Transverse speed of sound, shear modulus and volume per atom of crystals of space group C2 that contain arsenic

Here are 12 crystals of space group C2 that contain arsenic, each with its transverse speed of sound, shear modulus and volume per atom as calculated with PET-OMat-S in UPET.

```
crystal         transverse speed of sound (km/s)  shear modulus (GPa)  volume per atom (Å³)
Cd2Ge2Bi2AsP                               1.632                 16.4                 30.03
Mg2Hg2GePb3As8                             1.717                 18.0                 29.61
Mg2Hg2Ge3PbAs8                             1.979                 22.0                 27.22
Cd2Ge2BiAs2P                               1.978                 22.3                 27.67
Zn2Pb2As3P                                 1.992                 24.5                 26.89
Zn2Sn2As3P                                 2.464                 30.8                 25.51
Ga3In2As5                                  2.440                 30.9                 26.01
Mg2Si2AsP3                                 3.477                 31.3                 21.87
ZnSiSbAs                                   2.616                 32.8                 25.15
Zn2Ge2As3P                                 2.874                 40.1                 22.73
Li8V2SbAsO12                               3.476                 48.7                  9.38
Ta4As3P                                    2.906                 99.9                 17.19
```

Where the volume per atom is larger, the transverse speed of sound is usually lower. Mg2Si2AsP3 and Li8V2SbAsO12 are an exception. Mg2Si2AsP3 has a larger volume per atom than Li8V2SbAsO12 (21.87 Å³ and 9.38 Å³), but a higher transverse speed of sound (3.477 km/s and 3.476 km/s). Averaged over the 3 crystals that contain lead, the transverse speed of sound is 1.896 km/s. For the others it is 2.651 km/s. Swapping one element for the next one down its group lowers the transverse speed of sound each time: Zn2Ge2As3P 2.874 km/s, Zn2Sn2As3P 2.464 km/s, Zn2Pb2As3P 1.992 km/s. Mg2Si2AsP3 has the highest transverse speed of sound in the table, at 3.477 km/s. Cd2Ge2Bi2AsP has the lowest transverse speed of sound, at 1.632 km/s. A calculation like this says nothing about whether each crystal can be made. A few of them are known only on paper.